### Calculated formation energy, density, band gap and volume per atom of crystals of space group P2_1/c

This table gives the formation energy, density, band gap and volume per atom of 14 crystals of space group P2_1/c. The figures were calculated, using r2SCAN+D3(BJ)-ATM within the unnamed code.

| crystal | formation energy (eV/atom) | density (g/cm³) | band gap (eV) | volume per atom (Å³) |
|---|---|---|---|---|
| RuPSe | -0.568 | 7.184 | 0.3 | 16.26 |
| HfSe2 | -1.413 | 8.121 | 0.9 | 22.93 |
| HfS2 | -1.807 | 6.734 | 1.2 | 19.94 |
| ZnH10C10I4N2 | -0.243 | 2.822 | 1.4 | 15.94 |
| ZnH10C10Br4N2 | -0.311 | 2.450 | 2.0 | 13.64 |
| BaSnS2 | -1.585 | 4.582 | 2.0 | 29.01 |
| C5Cl4 | -0.085 | 2.040 | 2.3 | 18.26 |
| NbSbO4 | -2.273 | 5.585 | 2.5 | 13.81 |
| HfTiO4 | -3.542 | 7.051 | 2.6 | 11.40 |
| H3C4S | 0.003 | 1.491 | 2.7 | 11.57 |
| H3C4O | -0.169 | 1.390 | 2.9 | 10.02 |
| H4C5 | -0.067 | 1.271 | 3.2 | 9.31 |
| C5F4 | -0.856 | 2.072 | 3.3 | 12.11 |
| SiGeO4 | -2.375 | 5.375 | 4.1 | 8.48 |

- The band gap and the volume per atom tend to move in opposite directions: a larger band gap mostly goes with a smaller volume per atom.
- One case running against this is BaSnS2, whose band gap (2.0 eV) exceeds that of RuPSe (0.3 eV) while its volume per atom (29.01 Å³) is larger than that of RuPSe (16.26 Å³).
- Averaged over the 4 crystals that contain oxygen, the band gap is 3.0 eV. For the remaining crystals it is 1.9 eV.